## Table of density of states near the Fermi level, maximum shift of a host atom and defect formation energy, point defects in crystals that contain lanthanum

Calculated values of density of states near the Fermi level, maximum shift of a host atom and defect formation energy follow for 11 point defects in crystals that contain lanthanum. Method: PBE. Program: unnamed code.

```
crystal     crystal structure                                     defect  DOS within 0.4 eV of the Fermi level (states/eV per atom)  max. shift of a host atom (Å)  defect formation energy (eV)
LaSb                rock salt               Sb vacancy, cell of 31 atoms                                                      0.332                          0.078                          3.03
LaCu2Ge2               I4/mmm           H interstitial, cell of 26 atoms                                                      0.255                          0.130                          0.50
LaOs4As12                Im-3               As vacancy, cell of 33 atoms                                                      0.227                          0.229                          2.86
LaYNi2C4                 Pmm2                Y vacancy, cell of 31 atoms                                                      0.318                          0.248                          2.94
La2C3                   I-43d           C interstitial, cell of 41 atoms                                                      0.522                          0.394                          3.00
CaLaCu4Ge4               C2/m          Cu interstitial, cell of 31 atoms                                                      0.307                          0.425                          1.57
LaRh3B2                P6/mmm               La vacancy, cell of 35 atoms                                                      0.414                          0.483                          2.57
LaNiSi                 I4_1md          La interstitial, cell of 31 atoms                                                      0.748                          0.526                          2.55
CaLaSn               P6_3/mmc               La vacancy, cell of 35 atoms                                                      0.699                          0.530                          0.47
LaMo6S8                   R-3        La-on-Mo antisite, cell of 30 atoms                                                      0.251                          0.828                          0.23
La2CuO4                  Cmce  O vacancy (5-fold site), cell of 27 atoms                                                      0.110                          1.169                          4.05
```

No clear link between the defect formation energy and the maximum shift of a host atom appears in these results. The O vacancy in La2CuO4 has the largest maximum shift of a host atom in the table, at 1.169 Å. The Sb vacancy in LaSb has the smallest, at 0.078 Å. All defects are neutral. Energies refer to exchange of atoms with the pure elements.